### Films that contain cobalt, calculated density of states near the Fermi level, net spin moment per atom and work function

The following table contains calculated values of the density of states near the Fermi level, net spin moment per atom and work function for 7 films that contain cobalt. The calculations were carried out in Quantum ESPRESSO with PBE.

| crystal | crystal structure | film | DOS within 0.2 eV of the Fermi level (states/eV per atom) | net moment per atom (μB) | work function (eV) |
|---|---|---|---|---|---|
| Fe4Co(0001) | R-3m | 4.1 Å | 0.84 | 2.609 | 3.739 |
| CoCu(10-10) | P-3m1 | 8.7 Å | 0.71 | 0.840 | 4.744 |
| VCoCu(100) | I4mm | 7.5 Å | 1.10 | 0.263 | 4.168 |
| FeCo2Se4(001) | C2/m | 16.1 Å | 0.78 | 0.226 | 4.905 |
| TiCo(110) | CsCl type | 8.4 Å | 0.82 | 0.101 | 4.079 |
| Hf2CoNiSi2(110) | – | 8 Å, Ni at the surface | 0.79 | 0.015 | 3.891 |
| CaCo2As2(100) | I4/mmm | 6.0 Å | 0.81 | 0.000 | 4.111 |

In this set, the net spin moment per atom is largest for Fe4Co(0001) and smallest for CaCo2As2(100), with values of 2.609 μB and 0.000 μB. No clear relation between the density of states near the Fermi level and the net spin moment per atom is seen in this table.